Listed below are the density of states near the Fermi level, lattice parameter a and bulk modulus of 6 crystals of space group P6/mmm that contain tin. All values were obtained from PBEsol calculations in the unnamed plane-wave code.

```
crystal   DOS within 0.2 eV of the Fermi level (states/eV per atom)  a (Å)  bulk modulus (GPa)
In2Ni3Sn                                                       0.56  5.149                 124
Ni3Sn2Sb                                                       0.66  5.253                 128
Ge2Sn                                                          0.45  4.892                  67
Mn3Ge2Sn                                                       0.49  5.223                 143
Ni3AuSn2                                                       0.59  5.199                 137
Ni3CuSn2                                                       0.52  5.069                 133
```

Among the listed crystals, the lattice parameter a is largest for Ni3Sn2Sb (5.253 Å) and smallest for Ge2Sn (4.892 Å). Crystals with a larger lattice parameter a tend to have a higher density of states near the Fermi level, although not without exception. Mn3Ge2Sn and In2Ni3Sn do not follow this trend. Mn3Ge2Sn has the larger lattice parameter a (5.223 Å against 5.149 Å), but its density of states near the Fermi level is lower (0.49 states/eV per atom against 0.56 states/eV per atom).